### Films that contain nickel: work function and density of states near the Fermi level

We look at 11 films that contain nickel. Their work function and density of states near the Fermi level were calculated with PBEsol. The code was the unnamed code.

| crystal | crystal structure | film | work function (eV) | DOS within 0.2 eV of the Fermi level (states/eV per atom) |
|---|---|---|---|---|
| Al5Co2NiIr2(110) | P2/m | 10.6 Å | 4.48 | 0.56 |
| Al6NiCuPt2(11-20) | P3m1 | 6.2 Å | 4.74 | 0.41 |
| Ni3Sn(10-10) | P6_3/mmc | 4.5 Å | 4.64 | 1.69 |
| NiPdGe2(010) | P2_1/m | 7.0 Å | 4.59 | 0.45 |
| Al13Co6Ni3Ag2Ir6(110) | – | 8 Å, Ag at the surface | 4.49 | 0.56 |
| NiCuAgSn(010) | P2_1/m | 8.6 Å | 4.65 | 0.48 |
| Al13Co6Ni3Ir6Si2(110) | – | 8 Å, Si at the surface | 4.67 | 0.51 |
| Al4CoNiRu2(100) | I4/mmm | 6.2 Å | 4.93 | 0.84 |
| ZnBe6Ni(11-20) | R-3m | 3.7 Å | 4.98 | 0.35 |
| Fe3Ni2Pt(100) | Pmma | 5.5 Å | 4.94 | 1.03 |
| NiSi2(311) | fluorite | 4.9 Å | 4.85 | 0.43 |

Work function does not tell us much about density of states near the Fermi level here. There is no clear pattern. Compare Ni3Sn(10-10) and NiCuAgSn(010). The work function is almost equal (4.64 eV, 4.65 eV). The density of states near the Fermi level is not (1.69 states/eV per atom, 0.48 states/eV per atom). The highest density of states near the Fermi level in the table belongs to Ni3Sn(10-10). The lowest belongs to ZnBe6Ni(11-20).